# Results for crystals that contain niobium: mean nearest-neighbour distance and density

Here the calculated mean nearest-neighbour distance and density are shown for 16 crystals that contain niobium. The values come from PET-OMat-S+D3(BJ) calculations carried out in UPET 0.3.1. No calculation is involved in the mean atomic mass, which is obtained from the formula.

```
crystal	structure	mean nearest-neighbour distance (Å)	density (g/cm³)	mean atomic mass (u)
TaNbSb2	P1	2.77	10.335	129.3
TaNbSb2	Cm	2.77	10.335	129.3
TaNbSb2	Pc	2.77	10.335	129.3
NbCoSn	half-Heusler	2.56	8.686	90.2
NbAsP	C2/m	2.55	6.508	66.3
NbBiCl8	C2/m	2.44	3.421	58.5
Nb2ZnCdS7	C2	2.30	3.776	53.5
Sr2NbInO6	Fm-3m	2.19	5.705	47.9
NbCl3O	P-42_1m	2.15	3.049	43.1
Rb2KNb3O9	P3m1	2.09	5.095	42.2
KNbO3	R3m	2.09	4.480	36.0
NaNbO3	R3c	2.01	4.444	32.8
NbAlO4	P-4m2	1.91	5.072	30.6
Ti2NbVO8	Cm	1.89	4.014	30.6
TaNb2VO10	Pm	1.84	4.951	41.3
TaNb2AsO10	P-4	1.79	5.291	43.0
```

The mean atomic mass mostly follows the mean nearest-neighbour distance, so that a larger mean nearest-neighbour distance tends to come with a higher mean atomic mass. TaNb2AsO10 and NaNbO3 are one counterexample. The mean nearest-neighbour distance of NaNbO3 (2.01 Å) is larger than that of TaNb2AsO10 (1.79 Å), but the mean atomic mass of NaNbO3 (32.8 u) is lower than that of TaNb2AsO10 (43.0 u).